Here we have 8 boron-doped crystals. For each one the table gives the distance to the site's neighbours and substitution energy. These are calculated values, from MACE-MPA-0 runs in MACE.

```
crystal     crystal structure                     defect  mean distance to neighbours (Å)  substitution energy (eV)
Si3Ge5Sn2               I-4m2  B-doped, cell of 30 atoms                             2.14                       1.0
InP               zinc blende  B-doped, cell of 32 atoms                             2.14                       1.7
HfN                 rock salt  B-doped, cell of 32 atoms                             2.29                       1.5
SiGe                     P2_1  B-doped, cell of 32 atoms                             2.13                       1.0
Si7C                    P-43m  B-doped, cell of 32 atoms                             1.73                       0.3
Zr3TaAl2C2               P3m1  B-doped, cell of 32 atoms                             2.32                       1.0
SiO2                       C2  B-doped, cell of 24 atoms                             1.49                       3.7
Si                       C2/m  B-doped, cell of 32 atoms                             2.11                       1.0
```

Start with the extremes. B-doped Zr3TaAl2C2 has the largest distance to the site's neighbours in the table, at 2.32 Å. B-doped SiO2 has the smallest, at 1.49 Å. In this table, knowing the substitution energy of a crystal tells you little about its distance to the site's neighbours. The two are not clearly linked. The mean distance to the site's neighbours is 1.92 Å for the 5 crystals that contain silicon. It is 2.25 Å for the others in the table.

Each defect is neutral. The energy counts atoms as taken from or given to the pure elements.